Calculated maximum atomic spin moment and gap between filled and empty levels for point defects in crystals that contain silicon

This entry recorded the maximum atomic spin moment and gap between filled and empty levels of 9 point defects in crystals that contain silicon. All values were calculated at the PBEsol level with VASP 6.6.1.

| crystal | crystal structure | defect | max. spin moment of an atom (μB) | gap between filled and empty levels (eV) |
|---|---|---|---|---|
| Si3N4 | P6_3/m | Mn-doped, cell of 42 atoms | 2.54 | 0.000 |
| SiGeSnN4 | Pm | 12.5% C | 0.36 | 0.482 |
| Li2Si2O5 | Ccc2 | 12.5% Cd | 0.25 | 0.000 |
| SiGeN2O | P2_1 | 16.7% B | 0.25 | 0.077 |
| SiP | – | Si-on-P antisite (site 1 of 3), sheet, cell of 36 atoms | 0.23 | 0.474 |
| SiO2 | I-4m2 | 20% Bi | 0.19 | 0.255 |
| Si2GeO6 | C2 | Al-doped, cell of 36 atoms | 0.17 | 0.000 |
| NaGaSi2O6 | C2/c | Zn-doped, cell of 40 atoms | 0.14 | 0.000 |
| SrSiN2 | P2_1/c | N vacancy (3-fold site), cell of 31 atoms | 0.05 | 0.282 |

No crystal in the table exceeded Mn-doped Si3N4 in maximum atomic spin moment, which came to 2.54 μB, and none fell below the N vacancy in SrSiN2, at 0.05 μB. Between the gap between filled and empty levels and the maximum atomic spin moment, the table revealed no consistent tendency.